Each row of the table is one of 11 niobium-doped crystals that contain silicon, and the columns give the distance to the site's neighbours, change in volume per atom and maximum gap near the Fermi level. These values were obtained by calculation with PBE in VASP.

| crystal | crystal structure | defect | mean distance to neighbours (Å) | change in volume (%) | max. gap near the Fermi level (eV) |
|---|---|---|---|---|---|
| SnSiO4 | C222_1 | Nb-doped, cell of 24 atoms | 1.8527 | 7.07 | 2.80 |
| Si2GeSn3N8 | Pm | Nb-doped, cell of 28 atoms | 1.9883 | 0.33 | 1.40 |
| Si3Ge3N8 | C2 | Nb-doped, cell of 28 atoms | 2.0005 | 2.50 | 2.16 |
| TiSiC2 | P3m1 | Nb-doped, cell of 32 atoms | 2.0393 | 0.68 | 0.88 |
| Si4SnC5 | P3m1 | Nb-doped, cell of 40 atoms | 2.0545 | -0.99 | 1.15 |
| Zr2HfSiO8 | Cmmm | Nb-doped, cell of 48 atoms | 2.0803 | -0.29 | 1.57 |
| Hf2SiGeO8 | I-4 | Nb-doped, cell of 24 atoms | 2.1850 | -0.77 | 2.58 |
| Zr2TiSiO8 | I-4m2 | Nb-doped, cell of 36 atoms | 2.1873 | -0.71 | 3.02 |
| ZrHfSiGeO8 | I-4 | Nb-doped, cell of 48 atoms | 2.1882 | -0.65 | 2.64 |
| ZrSiO4 | I4_1/a | Nb-doped, cell of 24 atoms | 2.1949 | -1.24 | 2.66 |
| ZrPtSi | half-Heusler | Nb-doped, cell of 24 atoms | 2.5807 | -0.77 | 1.29 |

There is a tendency here, though not a strict law. A larger change in volume per atom generally goes with a smaller distance to the site's neighbours. The trend breaks for Nb-doped ZrHfSiGeO8 and Nb-doped Si4SnC5: Nb-doped ZrHfSiGeO8 has a larger change in volume per atom (-0.65 %, against -0.99 % for Nb-doped Si4SnC5), but the distance to the site's neighbours of Nb-doped ZrHfSiGeO8 is larger, at 2.1882 Å against 2.0545 Å. Group the crystals by whether they contain zirconium. The 5 that do have a mean distance to the site's neighbours of 2.2463 Å, the others one of 2.0200 Å.